I ran TASK calculations in VASP 6.6.1 on 7 crystals of two elements to get their minimum direct gaps. The table gives the results. The crystal structures were relaxed beforehand with PBEsol, not with the method used here. Unlike the other columns, the mean atomic mass needs no calculation, since the formula fixes it.

<table>
<tr><th>crystal</th><th>mean atomic mass (u)</th><th>minimum direct gap (eV)</th></tr>
<tr><td>Sr3As2 (R-3c)</td><td>82.54</td><td>2.6</td></tr>
<tr><td>Sr3As2 (Fdd2)</td><td>82.54</td><td>2.5</td></tr>
<tr><td>BeO (rock salt)</td><td>12.51</td><td>11.0</td></tr>
<tr><td>Sr3As2 (P-3m1)</td><td>82.54</td><td>2.2</td></tr>
<tr><td>ZnSe (P6_3mc)</td><td>72.18</td><td>3.0</td></tr>
<tr><td>PbO (rock salt)</td><td>111.60</td><td>0.2</td></tr>
<tr><td>Sr3As2 (Immm)</td><td>82.54</td><td>1.7</td></tr>
</table>

Of all entries, BeO comes out with the largest minimum direct gap (11.0 eV), while PbO has the smallest (0.2 eV). I see the mean atomic mass and the minimum direct gap moving in opposite directions in most cases: a crystal with a higher mean atomic mass usually has a smaller minimum direct gap.